For 11 crystals of space group P2_1, the lattice parameter c and volume per atom were calculated with CHGNet 0.3.0, using the chgnet package. The results are given in the following table.

| crystal | c (Å) | volume per atom (Å³) |
|---|---|---|
| ZrHfO4 | 5.325 | 11.53 |
| Hf2S3O | 6.636 | 19.08 |
| ScTaO4 | 5.324 | 11.23 |
| Co2SiGe | 4.558 | 11.63 |
| Mn2AlAs | 4.716 | 13.10 |
| CrMoSi2 | 4.747 | 13.42 |
| Mn2SiGe | 4.607 | 12.32 |
| SiGeO4 | 5.132 | 16.01 |
| LiFeP2O7 | 6.997 | 12.30 |
| YTaO4 | 5.486 | 12.34 |
| Ni4Si3Ge | 7.003 | 12.55 |

Of all entries, Hf2S3O has the largest volume per atom (19.08 Å³) and ScTaO4 the smallest (11.23 Å³). No clear connection between the lattice parameter c and the volume per atom is apparent in these data.